Minimum direct gap and ionisation energy across films that contain bismuth

The table lists the minimum direct gap and ionisation energy of 15 films that contain bismuth, which we calculate with PBEsol in GPAW. A relaxation with PBE provides the crystal structures used here.

| crystal | crystal structure | film | minimum direct gap (eV) | ionisation energy (eV) |
|---|---|---|---|---|
| Ga5Bi2Sb3(110) | – | 11 Å, Bi at the surface | 0.493 | 4.18 |
| BiSb(11-20) | – | 9 Å, Sb at the surface | 0.384 | 4.27 |
| Bi2SeO2(101) | I4/mmm | 11.2 Å | 1.441 | 4.40 |
| Bi2SbAs(11-20) | – | 9 Å, As at the surface | 0.248 | 4.41 |
| Ge2BiSbTe5(010) | Cm | 6.2 Å | 0.837 | 4.53 |
| Ga2BiP(11-20) | R3m | 8.4 Å | 0.726 | 4.55 |
| Ga4BiSbP2(11-20) | – | 8 Å, Bi at the surface | 1.133 | 4.60 |
| GaInBiAs(11-20) | R3m | 4.5 Å | 1.419 | 4.64 |
| Bi2Sb2Te3Se3(010) | Cm | 6.3 Å | 0.274 | 4.71 |
| ZnHgBiBr(11-20) | P3m1 | 7.0 Å | 0.763 | 4.74 |
| AlGaBiSb(11-20) | R3m | 4.5 Å | 1.242 | 4.81 |
| NaBiSe2(001) | Fd-3m | 15.1 Å | 1.512 | 4.92 |
| TlBiSe2(11-20) | R-3m | 4.3 Å | 1.666 | 4.97 |
| AlBiO3(11-20) | R3c | 8.1 Å | 2.835 | 5.25 |
| NaBiF4(11-20) | R-3m | 4.1 Å | 4.377 | 6.87 |

With 6.87 eV, NaBiF4(11-20) tops the table in ionisation energy, and Ga5Bi2Sb3(110) comes last with 4.18 eV. In most cases, the crystal with the larger minimum direct gap also has the higher ionisation energy. Compared with Bi2Sb2Te3Se3(010), Bi2SeO2(101) has a larger minimum direct gap (1.441 eV against 0.274 eV) but a lower ionisation energy (4.40 eV against 4.71 eV), contrary to the trend. Ga5Bi2Sb3(110) and Bi2SbAs(11-20) form a further counterexample. Although Ga5Bi2Sb3(110) has the larger minimum direct gap (0.493 eV versus 0.248 eV), it has a lower ionisation energy, with 4.18 eV against 4.41 eV for Bi2SbAs(11-20).